### Electronic permittivity and formation energy for a set of crystals that contain fluorine

Given below are electronic permittivity and formation energy of 10 crystals that contain fluorine, as calculated with LDA using Quantum ESPRESSO.

| crystal | electronic relative permittivity | formation energy (eV/atom) |
|---|---|---|
| BaAgTeF (P4/nmm) | 6.874 | -2.0494 |
| CsBr2F (P4/mmm) | 3.833 | -1.6912 |
| BaHF (half-Heusler) | 3.031 | -2.3507 |
| SrHF (half-Heusler) | 2.887 | -2.4445 |
| BaCd3F8 (Pm-3m) | 2.842 | -2.7077 |
| Ba3CdF8 (Pm-3m) | 2.580 | -3.5969 |
| CsHF2 (I4/mcm) | 2.276 | -2.5071 |
| RbF (rock salt) | 2.231 | -2.8576 |
| CsKH2F4 (I422) | 2.140 | -2.4797 |
| LiF (rock salt) | 2.114 | -3.2154 |

A tendency is seen: as the electronic permittivity rises, the formation energy mostly rises with it. Against this trend, the formation energy of Ba3CdF8 (-3.5969 eV/atom) is lower than that of CsKH2F4 (-2.4797 eV/atom), even though the electronic permittivity of Ba3CdF8 (2.580) is higher than that of CsKH2F4 (2.140). At 6.874, the electronic permittivity of BaAgTeF is the highest in the table. The lowest is that of LiF, at 2.114. The 4 crystals that contain barium have a mean electronic permittivity of 3.832, the others a mean of 2.580.